## Band gaps in crystals that contain lead

Below are band gaps for 12 crystals that contain lead. The values come from mBJ calculations run in VASP 6.6.1. Geometries were taken from PBEsol relaxations done before these calculations. Unlike the other columns, the mean atomic mass needs no calculation. The formula fixes it.

| crystal | structure | band gap (eV) | mean atomic mass (u) |
|---|---|---|---|
| Pb4Te3Se | Pm-3m | 0.423 | 161.3 |
| Pb3Se2S | P-3m1 | 0.887 | 135.3 |
| Pb2SeS | P4/nmm | 0.888 | 131.4 |
| SnPbTeS | P2_1/m | 0.506 | 121.4 |
| Sn3PbSe4 | Pm-3m | 0.000 | 109.9 |
| NbPb2BiO6 | Pmm2 | 2.237 | 81.2 |
| HfSn2Pb3O9 | Cmmm | 3.764 | 78.8 |
| Zr2HfPb3O9 | Cmmm | 3.556 | 75.1 |
| HfTiPb2O6 | P2_1/c | 2.019 | 73.7 |
| Rb2Sn2Pb2O7 | P-3 | 3.865 | 71.9 |
| CaHf2PbO6 | Amm2 | 4.367 | 70.0 |
| TiSnPb2O6 | Imm2 | 2.966 | 67.7 |

Of all entries, CaHf2PbO6 shows the largest band gap (4.367 eV) and Sn3PbSe4 the smallest (0.000 eV). The table shows a tendency: a larger band gap goes mostly with a lower mean atomic mass. The tendency does not always hold. For Pb3Se2S, the band gap is larger than for Sn3PbSe4 (0.887 eV against 0.000 eV), and still its mean atomic mass is higher (135.3 u against 109.9 u). Likewise, HfSn2Pb3O9 does not follow the rule when set against HfTiPb2O6. Its band gap is larger (3.764 eV against 2.019 eV), but its mean atomic mass is higher (78.8 u against 73.7 u). Averaged over the 7 crystals that contain oxygen, the band gap comes to 3.253 eV. Over the others it comes to 0.541 eV.